For 6 point defects in crystals that contain germanium, the change in volume per atom, substitution energy and distance to the site's neighbours were computed with r2SCAN+D3(BJ)-ATM in the unnamed plane-wave code. The table shows them.

```
crystal	crystal structure	defect	change in volume (%)	substitution energy (eV)	mean distance to neighbours (Å)
CdCu2GeS4	Pmn2_1	As-doped, cell of 32 atoms	0.92	1.7	2.396
CuGe2As3	Cc	Si-doped, cell of 36 atoms	-0.47	-0.1	2.389
Si3GeO8	Cmmm	F-doped, cell of 48 atoms	1.81	3.4	1.952
La2MgGeO6	R-3	Si-doped, cell of 40 atoms	-1.40	-3.2	1.805
Mg2GeO4	spinel	Sn-doped, cell of 56 atoms	1.54	0.7	1.953
GeO2	Pbcn	In-doped, cell of 24 atoms	5.15	2.7	2.095
```

The change in volume per atom is largest for In-doped GeO2 (5.15 %) and smallest for Si-doped La2MgGeO6 (-1.40 %). There is a tendency for the substitution energy to be higher in crystals whose change in volume per atom is larger. Sn-doped Mg2GeO4 and As-doped CdCu2GeS4 go against this. The change in volume per atom of Sn-doped Mg2GeO4 is larger (1.54 % against 0.92 %), but its substitution energy is lower (0.7 eV against 1.7 eV). All defects here are neutral. Their energies refer to atoms exchanged with the pure elements.